The table lists the volume per atom and density of 17 crystals of space group R3m, calculated at the LAK level with VASP. Values of the mean atomic mass follow from the formula of each crystal and are not calculation results.

```
crystal     mean atomic mass (u)  volume per atom (Å³)  density (g/cm³)
RbSe3Br                    80.46                37.391              3.6
RbBrO3                     42.67                17.718              4.0
MgGeN2                     31.24                12.210              4.2
MgHgS2                     72.25                25.023              4.8
AlGa2InSb4                 96.04                32.443              4.9
In4SbAsP2                  89.74                30.091              5.0
GaInSbAs                   95.31                30.369              5.2
InAlN2                     42.45                13.250              5.3
MgHgTeSe                  107.87                32.661              5.5
MgHgSe2                    95.71                28.905              5.5
MgHgTe2                   120.02                36.230              5.5
Zn3AlInO6                  39.45                11.811              5.5
YSc2Ga2N5                  38.83                11.485              5.6
ZnBiAsSe                  107.06                31.087              5.7
HfGe2Sn                   110.61                30.363              6.0
HfGeO3                     59.82                14.241              7.0
ZrHf4PC4                   88.42                13.830             10.6
```

A larger volume per atom is, for the most part, accompanied by a higher mean atomic mass. One departure from the trend concerns RbSe3Br and HfGe2Sn: the volume per atom of RbSe3Br is larger (37.391 Å³ versus 30.363 Å³), yet its mean atomic mass (80.46 u) is lower than that of HfGe2Sn (110.61 u). The series MgHgS2 25.023 Å³, MgHgSe2 28.905 Å³, MgHgTe2 36.230 Å³, which differs only in one element taken from successive periods of the same group, shows a steady increase in volume per atom.